**A table of crystals of space group C2 and their effective hole mass and mean nearest-neighbour distance**

This table collects 10 crystals of space group C2 together with their effective hole mass and mean nearest-neighbour distance. The values come from calculations with PBEsol, run in VASP 6.6.1.

```
crystal	hole mass (mₑ)	mean nearest-neighbour distance (Å)
Li4YVO6	1.7	1.967
ZnSiSbAs	0.2	2.457
SiSn3O8	2.3	1.902
KNa2Ti2AgO6	2.0	2.047
Mg2Ag4SiGeTe8	0.2	2.645
AlIn4SbAs2P2	0.1	2.514
Ga3InHg2Se8	0.2	2.471
Sc4N3F3	2.5	2.067
YScTa2O8	2.0	1.957
LuYSc2Ta4O16	2.1	1.955
```

The largest mean nearest-neighbour distance belongs to Mg2Ag4SiGeTe8 (2.645 Å), and the smallest to SiSn3O8 (1.902 Å). There is a tendency here: a larger effective hole mass usually goes along with a smaller mean nearest-neighbour distance. The trend is not followed by Sc4N3F3 and YScTa2O8. The effective hole mass of Sc4N3F3 is larger (2.5 mₑ, against 2.0 mₑ for YScTa2O8), while the mean nearest-neighbour distance of Sc4N3F3, at 2.067 Å, is larger than the 1.957 Å of YScTa2O8.